This table gives the electron–phonon coupling constant and transverse speed of sound of 13 crystals that contain copper. The figures were calculated, using PBEsol within the unnamed code. Unlike the other columns, the mean atomic mass is fixed by the formula and was not computed.

```
crystal             electron–phonon coupling λ  mean atomic mass (u)  transverse speed of sound (km/s)
NiCu7 (Fm-3m)                            0.089                    63                              2.64
Nb4Cu3 (P6/mmm)                          0.700                    80                              2.89
CuSn (NiAs type)                         0.319                    91                              2.20
Ti3Cu (Pm-3n)                            0.620                    52                              3.22
CuAuPd2 (P3m1)                           0.172                   118                              2.01
AlCuIrRu (P3m1)                          0.392                    96                              3.03
BaAl3Cu (I4mm)                           0.471                    56                              2.88
Ta2CuRu (P4mm)                           0.340                   132                              2.52
Sr2NiCuAs2 (P-6m2)                       0.214                    75                              2.67
Cu3AgPt2 (P3m1)                          0.145                   115                              2.26
NiCuRu (P3m1)                            0.368                    74                              3.17
AlCuPt2 (P3m1)                           0.162                   120                              2.33
InCuPd2 (I4/mmm)                         0.137                    98                              2.21
```

The transverse speed of sound ranges from 2.01 km/s for CuAuPd2 up to 3.22 km/s for Ti3Cu. There is a tendency, rather than a strict rule, for a higher transverse speed of sound to accompany a larger electron–phonon coupling constant. One case running against this is NiCu7, whose transverse speed of sound (2.64 km/s) exceeds that of CuSn (2.20 km/s) while its electron–phonon coupling constant (0.089) is smaller than that of CuSn (0.319). Of the crystals in the table, 3 contain ruthenium. Their transverse speed of sound averages 2.91 km/s, against 2.53 km/s for the others.